This memo covers 6 crystals of space group P-6m2 that contain fluorine. Their lattice parameter a and effective electron mass come from PBE calculations run in SIESTA 5.4.2 and are given in the table that follows.

```
crystal   a (Å)  electron mass (mₑ)
HfGaN2F   3.443                 0.2
KCdCO3F   5.118                 0.4
NaZnCO3F  4.943                 0.4
KSrCO3F   5.309                 0.6
KCaCO3F   5.142                 0.6
KPbCO3F   5.386                 0.6
```

Of the crystals listed, KPbCO3F has the largest lattice parameter a (5.386 Å) and HfGaN2F has the smallest lattice parameter a (3.443 Å). The table shows a positive tendency between effective electron mass and lattice parameter a. A larger effective electron mass mostly comes with a larger lattice parameter a.